Defect formation energy and maximum gap near the Fermi level of point defects in crystals that contain arsenic

This table holds calculated values of the defect formation energy and maximum gap near the Fermi level for 8 point defects in crystals that contain arsenic. All calculations used PBEsol and were run in GPAW 26.7.0.

\begin{tabular}{lrrrr}
\hline
crystal & crystal structure & defect & defect formation energy (eV) & max. gap near the Fermi level (eV) \\
\hline
Al3InAs3P & Pm & Al-on-In antisite, cell of 32 atoms & -0.634 & 1.432 \\
GaInAs2 & R3m & As vacancy (next to 3 Ga and 1 In), cell of 27 atoms & 2.877 & 0.319 \\
In4AsP3 & Amm2 & P-on-As antisite, cell of 32 atoms & -0.071 & 0.316 \\
Al2AsP & Cm & P-on-As antisite, −3.6\% biaxial strain in the (11-20) plane, cell of 36 atoms & -0.433 & 0.695 \\
BAs & – & As-on-B antisite, sheet, cell of 32 atoms & -0.642 & 1.109 \\
Al3SbAsP & P3m1 & As-on-P antisite, cell of 24 atoms & 0.162 & 0.366 \\
Al3Ga2As5 & R3m & As-on-Ga antisite (site 2 of 2), cell of 30 atoms & 2.019 & 0.264 \\
Al3SbAs2 & I-4m2 & Sb vacancy, cell of 29 atoms & 2.539 & 0.602 \\
\hline
\end{tabular}

At the top of the range in defect formation energy sits the As vacancy in GaInAs2 with 2.877 eV, and at the bottom the As-on-B antisite in BAs with -0.642 eV. As a rule, the defect formation energy tends to be lower where the maximum gap near the Fermi level is larger. Compare the Sb vacancy in Al3SbAs2 and the P-on-As antisite in In4AsP3: the Sb vacancy in Al3SbAs2 has a larger maximum gap near the Fermi level, 0.602 eV against 0.316 eV, and still its defect formation energy of 2.539 eV is higher than the -0.071 eV of the P-on-As antisite in In4AsP3. A further exception is the As vacancy in GaInAs2 compared with the As-on-Ga antisite in Al3Ga2As5. The maximum gap near the Fermi level of the As vacancy in GaInAs2 is larger (0.319 eV versus 0.264 eV), while its defect formation energy is higher (2.877 eV versus 2.019 eV). For the 4 entries that contain phosphorus, the defect formation energy averages -0.244 eV. The remaining entries average 1.698 eV.

The defects are neutral, and their energies are for atoms exchanged with the pure elements.